We ran PBEsol calculations in VASP 6.6.1 for 9 films that contain ruthenium. The table gives the resulting work function and surface energy for each of them.

\begin{tabular}{lrrrr}
\hline
crystal & crystal structure & film & work function (eV) & surface energy (J/m²) \\
\hline
PtRu3(111) & Cu3Au type & 6.6 Å & 5.2 & 2.525 \\
Ru2B3(10-10) & P6\_3/mmc & 5.0 Å & 5.2 & 2.871 \\
IrRu(11-20) & R-3m & 5.4 Å & 4.9 & 3.374 \\
NiPtRu2(010) & Cm & 5.3 Å & 4.9 & 2.851 \\
NiRuSiGe(001) & P2\_1 & 9.4 Å & 4.8 & 1.895 \\
NiPd2RuGe2(100) & P4/nmm & 7.3 Å & 4.7 & 1.591 \\
Al2Ru(110) & I4/mmm & 4.4 Å & 4.6 & 2.008 \\
HfRu(110) & CsCl type & 4.5 Å & 4.3 & 2.380 \\
Mg3RuC4(100) & Immm & 3.4 Å & 3.0 & 1.248 \\
\hline
\end{tabular}

The surface energy is highest for IrRu(11-20) (3.374 J/m²) and lowest for Mg3RuC4(100) (1.248 J/m²). In most cases, the crystal with the larger work function also has the higher surface energy. An exception: PtRu3(111) has a work function of 5.2 eV and IrRu(11-20) one of 4.9 eV, so the work function of PtRu3(111) is larger. Even so, the surface energy of PtRu3(111) (2.525 J/m²) is lower than that of IrRu(11-20) (3.374 J/m²). Likewise, NiRuSiGe(001) does not follow the tendency when set beside HfRu(110). Its work function (4.8 eV) is larger than that of HfRu(110) (4.3 eV), while its surface energy (1.895 J/m²) is lower than that of HfRu(110) (2.380 J/m²).